# Results for films that contain germanium: band gap, surface energy, electron affinity and mean nearest-neighbour distance

Below are 6 films that contain germanium. Their band gap, surface energy, electron affinity and mean nearest-neighbour distance come from PBEsol calculations run in VASP.

| crystal | crystal structure | film | band gap (eV) | surface energy (J/m²) | electron affinity (eV) | mean nearest-neighbour distance (Å) |
|---|---|---|---|---|---|---|
| SiGeO4(001) | P-42_1m | 16.8 Å | 1.01 | 2.60 | 5.33 | 1.80 |
| TiGeO4(100) | I-4m2 | 3.7 Å | 3.49 | 0.66 | 4.69 | 1.83 |
| GeSnO4(100) | I-4m2 | 3.9 Å | 2.26 | 0.75 | 5.41 | 1.86 |
| ZrGeO4(010) | P2_1/c | 7.0 Å | 2.78 | 1.14 | 4.66 | 1.87 |
| MgGeO3(11-20) | R-3 | 7.4 Å | 2.63 | 1.48 | 4.40 | 1.88 |
| Si3GeC2(100) | Imm2 | 8.0 Å | 0.21 | 1.62 | 5.00 | 1.95 |

No crystal here has a band gap above that of TiGeO4(100), which is 3.49 eV, and none has one below that of Si3GeC2(100), which is 0.21 eV. In most cases a crystal whose surface energy is higher than another's has a band gap that is smaller. SiGeO4(001) and Si3GeC2(100) go the other way. Although the surface energy of SiGeO4(001) is higher (2.60 J/m² versus 1.62 J/m²), its band gap of 1.01 eV is larger than the 0.21 eV found for Si3GeC2(100).